### Calculated lattice parameter a and maximum zone-centre phonon frequency without LO shift of crystals of space group I4/mcm that contain tellurium

This table holds 10 crystals of space group I4/mcm that contain tellurium. Each row gives the lattice parameter a and maximum zone-centre phonon frequency without LO shift, calculated with PET-OMAD-S in UPET.

```json
[
  {"crystal": "K4PbTe3", "a (Å)": 9.172, "max. phonon at Γ, no LO shift (cm⁻¹)": 168},
  {"crystal": "RbInTe2", "a (Å)": 8.764, "max. phonon at Γ, no LO shift (cm⁻¹)": 182},
  {"crystal": "KInTe2", "a (Å)": 8.559, "max. phonon at Γ, no LO shift (cm⁻¹)": 183},
  {"crystal": "InTlTe2", "a (Å)": 8.419, "max. phonon at Γ, no LO shift (cm⁻¹)": 182},
  {"crystal": "AlInTe2", "a (Å)": 8.336, "max. phonon at Γ, no LO shift (cm⁻¹)": 325},
  {"crystal": "InTe", "a (Å)": 8.326, "max. phonon at Γ, no LO shift (cm⁻¹)": 182},
  {"crystal": "GaInTe2", "a (Å)": 8.252, "max. phonon at Γ, no LO shift (cm⁻¹)": 212},
  {"crystal": "ZnGeTe2", "a (Å)": 7.545, "max. phonon at Γ, no LO shift (cm⁻¹)": 191},
  {"crystal": "ZnSnTe2", "a (Å)": 7.487, "max. phonon at Γ, no LO shift (cm⁻¹)": 128},
  {"crystal": "BaTe2", "a (Å)": 7.053, "max. phonon at Γ, no LO shift (cm⁻¹)": 171}
]
```

K4PbTe3 has the largest lattice parameter a in the table, at 9.172 Å. BaTe2 has the smallest, at 7.053 Å. We find no clear link between the maximum zone-centre phonon frequency without LO shift and the lattice parameter a in these crystals. The mean lattice parameter a is 8.443 Å for the 6 crystals that contain indium and 7.814 Å for all others. The maximum zone-centre phonon frequency without LO shift of K4PbTe3 is 168 cm⁻¹. The maximum zone-centre phonon frequency without LO shift of BaTe2 is 171 cm⁻¹, nearly the same. Yet the lattice parameter a is 9.172 Å for K4PbTe3 and 7.053 Å for BaTe2.